## Minimum direct gap and volume per atom across crystals that contain cadmium

Calculated minimum direct gap and volume per atom for 17 crystals that contain cadmium follow. Method: PBE+D3, program: SIESTA.

```
crystal,minimum direct gap (eV),volume per atom (Å³)
ZnCdTe2 (Pmn2_1),1.1,31.22
Cd2PI (R3m),0.2,31.54
Zn2CdO3 (Cm),0.4,13.58
CdI2 (P3m1),2.5,36.16
Cd2HgS3 (P6_3mc),0.7,24.91
CsCdF3 (cubic perovskite),4.2,18.67
CdSnF6 (R-3),3.6,14.83
ZnCdSe2 (P-4m2),1.0,25.34
Zn3CdTe2S2 (Cmm2),0.8,25.79
Cd4TeSe3 (P-43m),0.6,29.73
ZnCdSe2 (Pmc2_1),1.1,25.33
MgCd3Te4 (P3m1),1.2,34.15
ZnCdTe2 (P3m1),0.8,32.06
CdI2 (R-3m),2.2,36.36
Be3Cd4Te6Se (Cm),1.4,28.04
CdSnO3 (Pnma),0.6,12.70
MgZn2CdTe4 (P-4m2),1.4,31.00
```

Of all entries, CsCdF3 shows the largest minimum direct gap (4.2 eV) and Cd2PI the smallest (0.2 eV). Within these crystals, minimum direct gap says little about volume per atom.